The values of mean nearest-neighbour distance and minimum direct gap in the table come from PBE calculations in Quantum ESPRESSO 7.5 on 8 crystals of space group I4/m. Unlike the other columns, the mean atomic mass depends only on the formula.

| crystal | mean nearest-neighbour distance (Å) | mean atomic mass (u) | minimum direct gap (eV) |
|---|---|---|---|
| Ca2VBiO6 | 2.05 | 43.61 | 0.71 |
| Sr2VBiO6 | 2.08 | 53.12 | 0.95 |
| Ca2ScVO6 | 2.02 | 27.20 | 1.59 |
| Sr2NbBiO6 | 2.16 | 57.31 | 2.24 |
| Li6I3N | 2.23 | 43.63 | 2.64 |
| Sr2TaBiO6 | 2.16 | 66.12 | 2.76 |
| Sr2TaGaO6 | 2.13 | 52.19 | 4.13 |
| K4NaCl5 | 3.01 | 35.66 | 4.98 |

The table places K4NaCl5 at the top in mean nearest-neighbour distance, with 3.01 Å, and Ca2ScVO6 at the bottom, with 2.02 Å. Where the mean nearest-neighbour distance is larger, the minimum direct gap is usually larger too. Li6I3N and Sr2TaGaO6 run against this tendency: Li6I3N has the larger mean nearest-neighbour distance of the two (2.23 Å against 2.13 Å), yet its minimum direct gap, 2.64 eV, is smaller than that of Sr2TaGaO6, 4.13 eV. Sr2NbBiO6 and Sr2TaGaO6 have nearly the same mean nearest-neighbour distance (2.16 Å and 2.13 Å) but clearly different values of the minimum direct gap (2.24 eV and 4.13 eV).